## Calculated formation energy, shear modulus and mean nearest-neighbour distance for crystals of space group Pmn2_1 that contain oxygen

We calculate the formation energy, shear modulus and mean nearest-neighbour distance of 6 crystals of space group Pmn2_1 that contain oxygen with r2SCAN, using the unnamed plane-wave code, and collect the results below.

| crystal | formation energy (eV/atom) | shear modulus (GPa) | mean nearest-neighbour distance (Å) |
|---|---|---|---|
| MgZnO2 | -2.222 | 46.6 | 1.944 |
| TiVO4 | -2.913 | 47.8 | 1.857 |
| NbVO4 | -2.701 | 52.9 | 1.901 |
| YSc3O6 | -3.679 | 56.8 | 2.123 |
| YScO3 | -3.718 | 62.4 | 2.174 |
| GdYSc2O6 | -3.837 | 89.0 | 2.121 |

MgZnO2 has the highest formation energy in the table, at -2.222 eV/atom, and GdYSc2O6 the lowest, at -3.837 eV/atom. A higher shear modulus usually goes with a lower formation energy in this set.

Compare NbVO4 and TiVO4. The shear modulus of NbVO4 is higher, 52.9 GPa against 47.8 GPa, yet its formation energy of -2.701 eV/atom is higher than the -2.913 eV/atom of TiVO4. The mean formation energy is -3.745 eV/atom over the 3 crystals that contain yttrium and -2.612 eV/atom over the others.